Electron affinity, band gap and ionisation energy of films that contain silicon, a worked exercise

Here 13 films that contain silicon are set out with their electron affinity, band gap and ionisation energy. None of these figures is measured: each was computed with PBE0@PBE in GPAW. The crystal structures had been relaxed beforehand with r2SCAN.

| crystal | crystal structure | film | electron affinity (eV) | band gap (eV) | ionisation energy (eV) |
|---|---|---|---|---|---|
| SiGeO4(001) | P-42_1m | 5.6 Å | 4.1 | 5.696 | 9.789 |
| SiGe(100) | Ama2 | 7.8 Å, H-capped | 2.8 | 2.424 | 5.249 |
| ZrSiO4(110) | I4_1/amd | 7.0 Å | 2.5 | 6.955 | 9.411 |
| SiO2(110) | C222_1 | 4.3 Å | 1.9 | 8.263 | 10.131 |
| Si2Sn(100) | I-4m2 | 8.2 Å, H-capped | 3.0 | 2.107 | 5.147 |
| SiC(10-10) | P6_3mc | 8.0 Å, H-capped | 1.6 | 4.434 | 5.988 |
| Al2Si2O7(001) | C2/c | 4.4 Å | 1.6 | 6.274 | 7.923 |
| HfSiC2(11-20) | R3m | 6.6 Å | 2.3 | 2.268 | 4.543 |
| SnSiO4(010) | Cmmm | 12.9 Å | 4.8 | 4.156 | 8.982 |
| LiSi2N3(110) | Cmc2_1 | 9.2 Å | 1.0 | 5.675 | 6.705 |
| Si3Sn(110) | C2/m | 3.9 Å, H-capped | 2.2 | 4.374 | 6.536 |
| HfSiO4(110) | I4_1/amd | 7.0 Å | 2.6 | 6.863 | 9.505 |
| ZrSiC2(10-10) | P6_3mc | 14.2 Å | 2.5 | 1.337 | 3.845 |

Looking down the band gap column, the values run from 1.337 eV for ZrSiC2(10-10) up to 8.263 eV for SiO2(110). The ionisation energy and the band gap broadly rise together: the crystals with a higher ionisation energy are, for the most part, those with a larger band gap. This does not hold for every pair. Although the ionisation energy of SiGeO4(001) (9.789 eV) is higher than that of ZrSiO4(110) (9.411 eV), the band gap of SiGeO4(001) is smaller: 5.696 eV against 6.955 eV. Of the crystals listed, 6 contain oxygen. Their mean band gap is 6.368 eV, against 3.231 eV for the others.